## Films that contain niobium: surface energy, electron affinity and band gap

The table lists surface energy, electron affinity and band gap for 6 films that contain niobium. All values were calculated with r2SCAN+rVV10 in the unnamed code.

<table>
<tr><th>crystal</th><th>crystal structure</th><th>film</th><th>surface energy (J/m²)</th><th>electron affinity (eV)</th><th>band gap (eV)</th></tr>
<tr><td>LiNbO3(0001)</td><td>R-3</td><td>18.9 Å</td><td>0.48</td><td>2.6</td><td>4.423</td></tr>
<tr><td>NbAlO4(010)</td><td>Pbcn</td><td>16.9 Å</td><td>1.49</td><td>4.0</td><td>3.120</td></tr>
<tr><td>Ba2YNbO6(110)</td><td>Fm-3m</td><td>12.0 Å</td><td>1.58</td><td>2.6</td><td>2.842</td></tr>
<tr><td>NbVO5(010)</td><td>Cm</td><td>5.5 Å</td><td>0.72</td><td>4.8</td><td>2.074</td></tr>
<tr><td>Nb2O5(010)</td><td>Pmmn</td><td>19.3 Å</td><td>0.95</td><td>4.5</td><td>1.605</td></tr>
<tr><td>NbNiO4(001)</td><td>P2/c</td><td>9.9 Å</td><td>1.42</td><td>7.0</td><td>0.574</td></tr>
</table>

In most cases, the band gap is smaller when the electron affinity is larger. This is a tendency, not a law. One exception is NbAlO4(010) compared with Ba2YNbO6(110). The electron affinity of NbAlO4(010) is larger (4.0 eV against 2.6 eV). Its band gap, 3.120 eV, is still larger than the 2.842 eV of Ba2YNbO6(110).